Calculated surface energy and mean nearest-neighbour distance for films with (0001) faces

The table lists 11 films with (0001) faces together with their surface energy and mean nearest-neighbour distance, as calculated with PBE in VASP.

| crystal | crystal structure | film | surface energy (J/m²) | mean nearest-neighbour distance (Å) |
|---|---|---|---|---|
| Fe4Co(0001) | R-3m | 8.2 Å | 2.791 | 2.37 |
| Co(0001) | hcp | 18.1 Å | 2.124 | 2.45 |
| Ru(0001) | hcp | 4.3 Å | 2.542 | 2.53 |
| HfNi3(0001) | P6_3/mmc | 10.7 Å | 2.003 | 2.55 |
| NbSi2(0001) | P6_222 | 4.4 Å | 2.113 | 2.59 |
| Zn(0001) | hcp | 9.9 Å | 0.292 | 2.63 |
| Ti(0001) | P6/mmm | 10.4 Å | 2.463 | 2.71 |
| Al(0001) | hcp | 4.7 Å | 0.749 | 2.86 |
| Ag(0001) | R-3m | 7.3 Å | 0.774 | 2.91 |
| Ag2Au(0001) | CdI2 type | 7.2 Å | 0.857 | 2.93 |
| MgAl2(0001) | CdI2 type | 14.3 Å | 0.931 | 2.94 |

On the whole, the surface energy goes down as the mean nearest-neighbour distance goes up, although some crystals may not fit the trend. The trend does not hold for MgAl2(0001) compared with Zn(0001). With 2.94 Å against 2.63 Å, MgAl2(0001) has the larger mean nearest-neighbour distance, but its surface energy of 0.931 J/m² is higher than that of Zn(0001), which is 0.292 J/m².